### A table of films that contain silicon with their mean nearest-neighbour distance, surface energy, band gap and electron affinity

For 7 films that contain silicon, the mean nearest-neighbour distance, surface energy, band gap and electron affinity given below were calculated with PBEsol using VASP.

| crystal | crystal structure | film | mean nearest-neighbour distance (Å) | surface energy (J/m²) | band gap (eV) | electron affinity (eV) |
|---|---|---|---|---|---|---|
| SiO2(0001) | P3_121 | 12.7 Å | 1.60 | 2.40 | 3.73 | 4.63 |
| SiC3(11-20) | R3m | 4.2 Å | 1.55 | 1.84 | 0.49 | 4.20 |
| HfSiC2(11-20) | P3m1 | 8.4 Å | 1.91 | 1.56 | 1.24 | 2.65 |
| Ga2SiGeO7(010) | Cm | 8.2 Å | 1.73 | 1.05 | 2.86 | 4.90 |
| Zn2SiO4(110) | I-42d | 9.9 Å | 1.71 | 1.00 | 2.22 | 5.51 |
| MgSiP2(110) | I-42d | 4.1 Å | 2.23 | 0.75 | 1.29 | 4.34 |
| AlSiP3(001) | Pnma | 6.1 Å | 2.27 | 0.49 | 1.13 | 4.04 |

A larger band gap tends to go with a larger electron affinity in this table. For SiO2(0001) and Zn2SiO4(110), the band gap is 3.73 eV and 2.22 eV, and the electron affinity is 4.63 eV and 5.51 eV. Here the crystal with the larger band gap has the smaller electron affinity, against the tendency. A mean band gap of 2.94 eV holds for the 3 crystals that contain oxygen, against 1.04 eV for the rest. Of all entries, SiO2(0001) has the largest band gap (3.73 eV) and SiC3(11-20) has the smallest (0.49 eV).